For 8 crystals that contain hafnium, the bulk modulus, volume per atom, density and Young's modulus were calculated with MACE-MPA-0, using MACE, and are collected in the table.

```
crystal      structure  bulk modulus (GPa)  volume per atom (Å³)  density (g/cm³)  Young's modulus (GPa)
HfGe2SnO8         P2/m               193.8                11.162             7.07                 264.57
Hf2TiTaN4         P2/m               281.5                10.939            12.18                 302.04
NaHf2BiO6           R3               120.1                13.753             8.27                 172.94
ZrHfNb2O8         C222               136.5                13.884             5.82                  89.80
HfNb              C2/m               114.8                20.178            11.17                  75.11
Hf3WMo2C3N3       P31m               240.3                11.313            12.10                 244.95
HfTa2CN2         P-3m1               300.1                11.205            14.34                 361.39
HfTiNi2Si4          Pm               138.6                14.221             6.66                 154.35
```

In general, the Young's modulus is lower where the volume per atom is larger. One exception is given by HfTa2CN2 and HfGe2SnO8, with values of volume per atom of 11.205 Å³ and 11.162 Å³ and values of Young's modulus of 361.39 GPa and 264.57 GPa. Here the crystal with the larger volume per atom, HfTa2CN2, has the higher Young's modulus.

A similar volume per atom, 11.313 Å³ for Hf3WMo2C3N3 and 11.205 Å³ for HfTa2CN2, is accompanied by a clearly different Young's modulus: 244.95 GPa and 361.39 GPa respectively. The largest volume per atom in the table is found for HfNb (20.178 Å³), the smallest for Hf2TiTaN4 (10.939 Å³). The mean volume per atom is 11.152 Å³ for the 3 crystals that contain nitrogen and 14.640 Å³ for all others.